# Band gap and effective hole mass for a set of crystals that contain phosphorus

Given below are band gap and effective hole mass of 10 crystals that contain phosphorus, as calculated with LDA using CP2K.

```
crystal	structure	band gap (eV)	hole mass (mₑ)
Ga5AsP4	Imm2	1.3	0.198
AlGa2In2P5	I-4m2	1.1	0.203
Zn2SiGeP4	I-4	1.1	0.268
MgCdSn2P4	I-4	1.0	0.200
Ca6As3P	R-3m	0.7	0.564
Al2Ga4SbAs2P3	Cm	0.7	0.192
B2SbP	P-4m2	0.6	0.251
Zn2GePbP4	I-4	0.6	0.130
Ga3B2P5	R3m	0.5	0.244
AlGaIn3As3P2	Cm	0.4	0.339
```

Knowing the band gap of a crystal here says little about its effective hole mass. The largest band gap is found for Ga5AsP4 (1.3 eV), the smallest for AlGaIn3As3P2 (0.4 eV).